# Minimum direct gaps across crystals that contain oxygen

For 9 crystals that contain oxygen, the table gives the minimum direct gaps as calculated with HSE06@PBE in GPAW. We use crystal structures that were previously relaxed with PBE. The mean atomic mass is fixed by the formula and needs no calculation.

| crystal | structure | mean atomic mass (u) | minimum direct gap (eV) |
|---|---|---|---|
| Li2MgNb2O7 | I4/mmm | 28 | 4.0 |
| RbLaO2 | R-3m | 64 | 5.1 |
| TaInGe2O6 | P4/mmm | 54 | 2.9 |
| Zn2Al3GaO8 | Cm | 29 | 4.1 |
| ZrSnPb2O6 | P4/mmm | 72 | 3.5 |
| Na3IO | Pm-3m | 42 | 3.5 |
| BaSrLi8B4O12 | Cmmm | 20 | 5.7 |
| NbAlO4 | Imm2 | 31 | 5.7 |
| Tl6SbAsO6 | Cm | 108 | 2.0 |

A larger minimum direct gap largely goes together with a lower mean atomic mass, though not for every pair of crystals. Compared with Li2MgNb2O7, RbLaO2 has a larger minimum direct gap (5.1 eV against 4.0 eV) but a higher mean atomic mass (64 u against 28 u), contrary to the trend.